# Calculated maximum shift of a host atom, outward shift of the neighbours and defect formation energy of point defects in crystals that contain selenium

Here are 10 point defects in crystals that contain selenium with their maximum shift of a host atom, outward shift of the neighbours and defect formation energy. Every value was computed with PET-OMat-S+D3(BJ), and the runs were done in UPET.

| crystal | crystal structure | defect | max. shift of a host atom (Å) | mean outward shift of neighbours (Å) | defect formation energy (eV) |
|---|---|---|---|---|---|
| GaSe | P-6m2 | Ga vacancy (site 1 of 2), −0.75% biaxial strain in the (0001) plane, cell of 31 atoms | 1.2 | −0.6 | 1.404 |
| Mo2TeSe3 | P3m1 | Mo vacancy (next to 3 Se and 3 Te), cell of 23 atoms | 0.1 | −0.1 | 3.535 |
| In2SeS | P3m1 | S-on-Se antisite (site 2 of 2), cell of 32 atoms | 0.0 | 0.0 | −0.251 |
| Sr3Te2Se | P-6m2 | Sr vacancy (next to 6 Te), cell of 23 atoms | 0.0 | 0.0 | 5.556 |
| CaSeO4 | I4_1/a | Ca vacancy, cell of 23 atoms | 0.2 | 0.0 | 11.194 |
| Sn2Se3S | P3m1 | S vacancy, cell of 23 atoms | 0.7 | 0.0 | 1.615 |
| TiSnSeS3 | P3m1 | Se-on-Ti antisite, cell of 24 atoms | 0.2 | 0.0 | 4.453 |
| Cd4TeSeS2 | Pm | Te-on-Cd antisite (next to 1 S, 1 Se and 2 Te), cell of 32 atoms | 0.5 | 0.1 | 2.450 |
| Ga2In2TeSe3 | Cm | In-on-Ga antisite (next to 1 Ga and 3 Se), +1% biaxial strain in the (100) plane, cell of 32 atoms | 0.2 | 0.2 | −0.033 |
| Cd3TeSeS | P3m1 | Te-on-S antisite, −1.5% biaxial strain in the (0001) plane, cell of 24 atoms | 0.4 | 0.2 | 0.720 |

Sorting by defect formation energy leaves the maximum shift of a host atom without a clear pattern. Defect energies are for neutral defects, with atoms exchanged with the pure elements.